Computed minimum optical phonon frequency and formation energy of selected crystals that contain zinc

This table lists the minimum optical phonon frequency and formation energy of 9 crystals that contain zinc, calculated with PBEsol in VASP.

| crystal | structure | min. optical phonon at Γ (cm⁻¹) | formation energy (eV/atom) |
|---|---|---|---|
| ZnPtSi | half-Heusler | 192.66 | −0.4406 |
| CdZnS2 | P4/mmm | −59.74 | −0.4845 |
| Zn3HgTe2Se2 | P3m1 | 20.72 | −0.3862 |
| ZnGeCS | Pmm2 | 129.91 | 0.1183 |
| Mg3ZnS4 | P-6m2 | 39.58 | −1.2016 |
| LiZn2 | P6/mmm | −41.53 | −0.1582 |
| MgZn2BeS4 | R3m | 52.00 | −0.9766 |
| Zn2GaAgSe4 | I-42m | 44.46 | −0.5329 |
| Mg3ZnO4 | P-6m2 | 149.55 | −2.4282 |

Within the table, the formation energy is highest for ZnGeCS, at 0.1183 eV/atom, and lowest for Mg3ZnO4, at −2.4282 eV/atom. Within the present data, the minimum optical phonon frequency gives little indication of the formation energy. The 3 crystals that contain magnesium have a mean formation energy of −1.5355 eV/atom, compared with −0.3140 eV/atom for the others.

Phonon frequencies are listed with imaginary values shown as negative numbers. Any such value means that the structure, as given, is not stable.